## Calculated maximum atomic spin moment, band gap on the k-point mesh and formation energy of crystals that contain cobalt

The following table contains calculated values of the maximum atomic spin moment, band gap on the k-point mesh and formation energy for 10 crystals that contain cobalt. The calculations were performed in VASP with PBE+U. Gaps under 0.1 eV are given as zero.

```
crystal,structure,max. spin moment of an atom (μB),gap on the k-point mesh (eV),formation energy (eV/atom)
KLuCo2F8,I422,2.79,3.3,-3.14
YCoWO6,P-31c,0.00,2.5,-2.50
CaCo2B2O6,I4cm,2.68,2.4,-2.37
Na2MgCoF7,Imma,3.28,2.2,-2.98
RbFeCoF6,C2/m,4.42,2.1,-2.69
SrCo4O7,C2/c,2.88,1.2,-1.62
LiCoCuO2,Pnma,2.63,1.0,-1.35
Zn4Co3NiO8,Cm,2.66,0.8,-1.50
Rb2Co2Si2O7,P-31m,2.74,0.1,-2.18
CoAg5F8,R-3m,2.88,0.0,-1.48
```

At -1.35 eV/atom, the formation energy of LiCoCuO2 is the highest in this set. That of KLuCo2F8, at -3.14 eV/atom, is the lowest. The data indicate that formation energy and band gap on the k-point mesh tend to move in opposite directions. A higher formation energy is mostly accompanied by a smaller band gap on the k-point mesh. The tendency is not followed by YCoWO6 and Na2MgCoF7. Here YCoWO6 has the higher formation energy, -2.50 eV/atom compared with -2.98 eV/atom, while its band gap on the k-point mesh of 2.5 eV is larger than the value of 2.2 eV for Na2MgCoF7. For the 4 crystals in the table that contain fluorine, the mean formation energy amounts to -2.57 eV/atom. The remaining crystals average -1.92 eV/atom.